Point defects in crystals that contain oxygen: maximum atomic spin moment and gap between filled and empty levels

The following table gathers the maximum atomic spin moment and gap between filled and empty levels of 8 point defects in crystals that contain oxygen. All values come from calculations with r2SCAN, carried out in VASP 6.6.1. All crystal structures had first been relaxed with PBEsol, and the calculations were then carried out on those structures.

```
crystal	crystal structure	defect	max. spin moment of an atom (μB)	gap between filled and empty levels (eV)
CdAs2O6	P-31m	Ge-doped, cell of 27 atoms	0.08	0.0
LaCO	C2/m	As-doped, cell of 24 atoms	0.24	0.3
Mg2TiO4	Imma	Mg-on-Ti antisite, cell of 28 atoms	0.30	0.0
YTaO4	P2/c	Ta interstitial, cell of 25 atoms	0.34	0.4
MgZnO2	P3m1	Zn vacancy (site 1 of 3), cell of 35 atoms	0.34	0.0
LiBO2	I-42d	H interstitial, cell of 33 atoms	0.38	3.0
GeSnO4	Cmmm	F interstitial, cell of 25 atoms	0.65	1.9
TaVO5	P4/nmm	V vacancy, cell of 27 atoms	0.96	0.4
```

On the whole, crystals with a larger maximum atomic spin moment also tend to have a larger gap between filled and empty levels, although the trend is not without exceptions. Looking closely, the Zn vacancy in MgZnO2 and As-doped LaCO do not fit the pattern. The maximum atomic spin moment is 0.34 μB for the Zn vacancy in MgZnO2 and 0.24 μB for As-doped LaCO, while the gap between filled and empty levels is 0.0 eV for the Zn vacancy in MgZnO2 and 0.3 eV for As-doped LaCO, so the gap between filled and empty levels of the Zn vacancy in MgZnO2 is smaller.